## Films that contain silicon: calculated density of states near the Fermi level, mean nearest-neighbour distance and surface energy

We calculated the density of states near the Fermi level, mean nearest-neighbour distance and surface energy for 6 films that contain silicon and collected the results in the table below. The method was PBEsol, and the program was the unnamed code.

| crystal | crystal structure | film | DOS within 0.2 eV of the Fermi level (states/eV per atom) | mean nearest-neighbour distance (Å) | surface energy (J/m²) |
|---|---|---|---|---|---|
| PtSi(110) | Pnma | 7.6 Å | 0.37 | 2.3577 | 1.69 |
| BaPtSi3(100) | I4mm | 11.0 Å | 0.42 | 2.5983 | 0.98 |
| NiSi2(311) | fluorite | 14.6 Å | 0.21 | 2.2919 | 1.51 |
| Si2Ge3C(11-20) | P3m1 | 7.4 Å | 0.24 | 2.1662 | 0.95 |
| TiSi(110) | Pnma | 6.3 Å | 0.79 | 2.4206 | 2.11 |
| ThOsSi3(100) | I4mm | 10.5 Å | 0.42 | 2.4956 | 1.72 |

Looking down the density of states near the Fermi level column, we found the largest value for TiSi(110) (0.79 states/eV per atom) and the smallest for NiSi2(311) (0.21 states/eV per atom). The density of states near the Fermi level and the mean nearest-neighbour distance tended to move together. Crystals whose density of states near the Fermi level was higher mostly had a mean nearest-neighbour distance that was larger. Not all crystals followed this. Compared with BaPtSi3(100), TiSi(110) had a higher density of states near the Fermi level, 0.79 states/eV per atom against 0.42 states/eV per atom, and still a smaller mean nearest-neighbour distance, 2.4206 Å against 2.5983 Å.